The table lists the elastic constant C33, volume per atom and elastic constant C12 of 7 crystals that contain vanadium, calculated with PET-OMAD-S in UPET 0.3.1.

```
crystal,C33 (GPa),volume per atom (Å³),C12 (GPa)
BiVO4 (P4/nbm),210.3,12.47,88.9
VAl3 (I4/mmm),247.5,14.39,92.7
ZrVWC2 (R3m),400.0,11.95,113.2
Ti2VCN2 (P-3m1),454.5,9.18,155.6
VMoC2 (R-3m),472.2,9.46,194.9
TiVCN (P4/mmm),621.6,9.10,201.3
Ti2VCN2 (I4/mmm),500.2,9.16,203.5
```

The largest volume per atom belongs to VAl3 and the smallest volume per atom to TiVCN. Across the table, the volume per atom largely falls as the elastic constant C33 rises. The trend does not hold for VAl3 compared with BiVO4. With an elastic constant C33 of 247.5 GPa against 210.3 GPa, VAl3 still has the larger volume per atom, 14.39 Å³ against 12.47 Å³.